# Calculation of change in volume per atom and substitution energy for point defects in crystals that contain scandium

This table contains 17 point defects in crystals that contain scandium. Their change in volume per atom and substitution energy were computed in MACE with MACE-MPA-0.

```
crystal     crystal structure                                                               defect  change in volume (%)  substitution energy (eV)
Ba2ScNbO6               Fm-3m                                           Sr-doped, cell of 40 atoms                  4.30                       4.9
La2ScInO6              P2_1/c                                           Pb-doped, cell of 40 atoms                  1.90                       2.5
Sc3InN4                  Cmmm                                           Sn-doped, cell of 32 atoms                 -0.46                       0.8
ScAl                     R-3m  Zn-doped, +4.5% biaxial strain in the (111) plane, cell of 32 atoms                 -0.12                       0.1
Sc2Al2InN5                R3m                                           Zn-doped, cell of 40 atoms                  1.03                       2.9
ScNi2             cubic Laves                                           Nb-doped, cell of 24 atoms                 -0.58                       1.1
Sc2Si2O7                 C2/m                                           Ti-doped, cell of 55 atoms                 -1.18                       1.7
ScAl3N4                    Cm                                           Hf-doped, cell of 32 atoms                  0.39                       0.2
Y2ScAlN4                 R-3m                                           Si-doped, cell of 32 atoms                  8.47                       3.2
YScGaN3                  P3m1                                           Si-doped, cell of 24 atoms                 -1.46                      -0.2
LaSc2RuO6                  R3                                            N-doped, cell of 40 atoms                 -0.14                       3.4
ScTaO4                   P2/c                                           Pb-doped, cell of 24 atoms                  4.09                       7.2
Sc3Al2N5                 C2/m                                           Sr-doped, cell of 30 atoms                  4.00                       4.6
ScAl2InN4                  Pm                                            O-doped, cell of 32 atoms                  0.66                      -2.2
ScAlIn2O6                  R3                                           Ga-doped, cell of 40 atoms                  0.93                       2.8
Y2ScInN4                 R-3m                                           Ca-doped, cell of 32 atoms                  1.51                       2.1
ScCu                CsCl type                                           Ta-doped, cell of 32 atoms                 -1.37                       1.2
```

The substitution energy ranges from -2.2 eV for O-doped ScAl2InN4 to 7.2 eV for Pb-doped ScTaO4. Where the change in volume per atom is larger, the substitution energy is mostly higher too. One exception is given by O-doped ScAl2InN4, whose change in volume per atom (0.66 %) is larger than that of Ti-doped Sc2Si2O7 (-1.18 %) while its substitution energy (-2.2 eV) is lower than that of Ti-doped Sc2Si2O7 (1.7 eV). For the 6 entries that contain oxygen, the mean substitution energy comes to 3.8 eV. The other entries give a mean of 1.3 eV.